Listed below are the band gap and effective electron mass of 6 crystals that contain caesium, as calculated with PBE in Quantum ESPRESSO. Before these calculations, the crystal structures had been relaxed with r2SCAN. The column for mean atomic mass comes straight from the formula of each crystal, not from the calculations.

```
crystal             mean atomic mass (u)  band gap (eV)  electron mass (mₑ)
CsAgCl2 (P-3m1)                       78           2.62                0.36
CsPbBr2Cl (P4/mmm)                   107           1.72                0.22
Cs2InAgF6 (Fm-3m)                     60           2.10                0.44
Cs2KInI6 (Fm-3m)                     118           1.29                0.34
Cs2PtI6 (Fm-3m)                      136           0.56                0.40
CsPbBrCl2 (P4/mmm)                    98           1.77                0.22
```

Averaged over the 3 crystals that contain chlorine, the effective electron mass is 0.27 mₑ, against 0.39 mₑ for the rest. Knowing the mean atomic mass of a crystal here says little about its effective electron mass.